### Survey of outward shift of the neighbours, density of states near the Fermi level, defect formation energy and maximum shift of a host atom in cobalt vacancies

For 7 cobalt vacancies, the outward shift of the neighbours, density of states near the Fermi level, defect formation energy and maximum shift of a host atom were calculated with r2SCAN in the unnamed code. The results follow.

| crystal | crystal structure | defect | mean outward shift of neighbours (Å) | DOS within 0.4 eV of the Fermi level (states/eV per atom) | defect formation energy (eV) | max. shift of a host atom (Å) |
|---|---|---|---|---|---|---|
| YIn5Co | P4/mmm | Co vacancy, cell of 27 atoms | -0.02 | 0.4 | 0.4 | 0.0 |
| Hf4Co7Ge6 | Im-3m | Co vacancy (4-fold site), cell of 33 atoms | -0.07 | 0.5 | 1.5 | 0.1 |
| CoNi3Si8 | P4/mmm | Co vacancy, cell of 47 atoms | -0.08 | 0.2 | 3.5 | 0.1 |
| TaNbCo6 | P-6m2 | Co vacancy (site 2 of 2), cell of 23 atoms | -0.01 | 1.0 | 1.9 | 0.1 |
| Co7RuSi8 | R3 | Co vacancy (site 2 of 3), cell of 31 atoms | -0.03 | 0.4 | 1.2 | 0.1 |
| TiCoSi | P-62m | Co vacancy, cell of 26 atoms | 0.01 | 0.6 | 2.4 | 0.1 |
| TaCo6Mo | P-6m2 | Co vacancy (site 2 of 2), cell of 23 atoms | -0.01 | 0.9 | 1.9 | 0.1 |

The density of states near the Fermi level and the outward shift of the neighbours broadly increase together across the table. Compare the Co vacancy in Hf4Co7Ge6 and the Co vacancy in YIn5Co. The density of states near the Fermi level is higher for the Co vacancy in Hf4Co7Ge6 (0.5 states/eV per atom) than for the Co vacancy in YIn5Co (0.4 states/eV per atom), while the outward shift of the neighbours is smaller for the Co vacancy in Hf4Co7Ge6 (-0.07 Å) than for the Co vacancy in YIn5Co (-0.02 Å). The highest density of states near the Fermi level in the table belongs to the Co vacancy in TaNbCo6 (1.0 states/eV per atom), the lowest to the Co vacancy in CoNi3Si8 (0.2 states/eV per atom). Dividing the table by whether the crystals contain silicon gives 3 crystals with a mean density of states near the Fermi level of 0.4 states/eV per atom and a remainder with a mean of 0.7 states/eV per atom. Defect energies are given for neutral defects, with atoms exchanged with the pure elements.